### Maximum atomic spin moments across a set of crystals of space group P31m

Using VASP at the PBE level, we computed the maximum atomic spin moments of 13 crystals of space group P31m. The table collects these results. No calculation is behind the mean atomic mass. The formula of each crystal determines it.

| crystal | max. spin moment of an atom (μB) | mean atomic mass (u) |
|---|---|---|
| TiMn2Pd3 | 3.72 | 79.50 |
| Mn17Ag3Sn3Sb3 | 3.27 | 76.11 |
| Zr5Mn5Si6 | 2.94 | 56.21 |
| FeCoNiPd | 2.93 | 69.97 |
| FeCo3Ni3Pd5 | 2.92 | 78.40 |
| Nb5Mn5Si6 | 2.77 | 56.73 |
| V5Mn5Si6 | 2.23 | 43.62 |
| V17Au3Sn6 | 0.62 | 83.43 |
| Ni2Cu3PtIr3 | 0.61 | 119.97 |
| NiCu3Pt2Ir3 | 0.61 | 135.13 |
| Zn5CuO6 | 0.56 | 40.54 |
| Li17Ni3Sn6 | 0.00 | 38.70 |
| NiAg9Sn3 | 0.00 | 106.59 |

For these crystals, the maximum atomic spin moment and the mean atomic mass appear to vary independently of each other.